For 18 crystals that contain titanium, Poisson's ratio, Young's modulus and bulk modulus were calculated with PET-OMat-S in UPET, and the table gives the results.

| crystal | Poisson's ratio | Young's modulus (GPa) | bulk modulus (GPa) |
|---|---|---|---|
| TiNb3N4 (Imm2) | 0.225 | 494.6 | 299.8 |
| HfTi3C4 (C2/m) | 0.235 | 384.0 | 241.3 |
| Hf2TiNbO8 (Pmmm) | 0.311 | 240.5 | 212.3 |
| TiTaCo6 (P-6m2) | 0.311 | 234.7 | 207.3 |
| TiMo2 (I4/mmm) | 0.357 | 162.1 | 189.2 |
| TiAlCoIr (P4mm) | 0.318 | 201.9 | 185.1 |
| Ti3TaMn4 (Fmmm) | 0.338 | 176.1 | 181.5 |
| TiCoNiCu (P4mm) | 0.359 | 141.2 | 167.0 |
| TiNbAlMo (F-43m) | 0.387 | 108.7 | 160.2 |
| Ti3N (P6_322) | 0.292 | 190.8 | 153.1 |
| TiMn2Co4Sb (P4/mmm) | 0.269 | 211.2 | 152.3 |
| TiTaAlCo (Pmmm) | 0.350 | 134.9 | 149.7 |
| TiPbN2 (R-3m) | 0.269 | 204.7 | 147.9 |
| Ti2VSi3 (Amm2) | 0.286 | 185.7 | 144.7 |
| Zr3TiCo4Sb4 (P-43m) | 0.256 | 195.3 | 133.5 |
| HfTiSi (P4/nmm) | 0.313 | 149.3 | 133.2 |
| TiTaAl9Mo (Fmm2) | 0.210 | 217.8 | 125.1 |
| Ti5Al4Cu (P4/mmm) | 0.287 | 141.6 | 111.0 |

Where the Poisson's ratio is higher, the Young's modulus is mostly lower. An exception is Hf2TiNbO8. Its Poisson's ratio, 0.311, is higher than that of Zr3TiCo4Sb4, 0.256, but its Young's modulus, 240.5 GPa, is higher than the 195.3 GPa of Zr3TiCo4Sb4. Averaged over the 3 crystals that contain nitrogen, the Poisson's ratio is 0.262, against 0.306 for the rest.